The following table holds calculated surface energy, ionisation energy and band gap for 9 films with (11-20) faces. VASP was used with r2SCAN for all of them.

| crystal | crystal structure | film | surface energy (J/m²) | ionisation energy (eV) | band gap (eV) |
|---|---|---|---|---|---|
| InAlN2(11-20) | P3m1 | 6.6 Å | 1.52 | 5.5 | 1.22 |
| Cd2SeS(11-20) | R-3m | 3.9 Å | 0.46 | 5.5 | 1.33 |
| Cd4Te2SeS(11-20) | R3m | 4.4 Å | 0.24 | 5.8 | 2.37 |
| GaInSbP(11-20) | P3m1 | 8.4 Å | 0.23 | 5.0 | 1.20 |
| CrCuS2(11-20) | R3m | 6.9 Å | 0.75 | 5.2 | 0.17 |
| NaCrS2(11-20) | R-3m | 7.1 Å | 0.92 | 4.6 | 0.53 |
| In3AsP2(11-20) | P3m1 | 8.5 Å | 0.65 | 5.3 | 1.46 |
| AlBN2(11-20) | R3m | 5.7 Å | 0.86 | 5.5 | 3.17 |
| InP(11-20) | wurtzite | 4.1 Å | 0.55 | 5.8 | 2.29 |

The ionisation energy and the band gap tend to rise together. There may be exceptions. The tendency does not hold for InAlN2(11-20) and In3AsP2(11-20). The ionisation energy of InAlN2(11-20) is 5.5 eV, that of In3AsP2(11-20) is 5.3 eV. The band gap of InAlN2(11-20) is 1.22 eV, that of In3AsP2(11-20) is 1.46 eV, so it is smaller for InAlN2(11-20). InP(11-20) and AlBN2(11-20) are another exception. InP(11-20) has the higher ionisation energy, with 5.8 eV against 5.5 eV. Yet its band gap of 2.29 eV is smaller than that of AlBN2(11-20), which is 3.17 eV.